Listed below are the maximum gap near the Fermi level and defect formation energy of 7 silicon vacancies in crystals that contain nitrogen. All values were obtained from calculations with PBE in GPAW.

| crystal | crystal structure | defect | max. gap near the Fermi level (eV) | defect formation energy (eV) |
|---|---|---|---|---|
| Mg2SiSnN4 | I-4 | Si vacancy, cell of 31 atoms | 0.63 | 11.318 |
| Ge2SiN4 | R3m | Si vacancy (6-fold site), cell of 27 atoms | 0.99 | 9.345 |
| Si3Ge3N8 | Pm | Si vacancy (site 3 of 3), cell of 27 atoms | 2.14 | 11.114 |
| Hf3Si3N8 | R3 | Si vacancy, cell of 27 atoms | 2.28 | 7.234 |
| Si2GeN4 | P2_1/m | Si vacancy (site 2 of 2), cell of 27 atoms | 2.64 | 11.164 |
| Si3N4 | P31c | Si vacancy (site 1 of 2), cell of 27 atoms | 2.77 | 7.144 |
| Si2N2O | Cmc2_1 | Si vacancy, cell of 29 atoms | 4.22 | 12.440 |

No consistent connection is found between the maximum gap near the Fermi level and the defect formation energy of the crystals listed. The smallest maximum gap near the Fermi level is obtained for the Si vacancy in Mg2SiSnN4, with 0.63 eV, and the largest for the Si vacancy in Si2N2O, with 4.22 eV.

The defects are neutral, and their energies refer to atoms exchanged with the pure elements.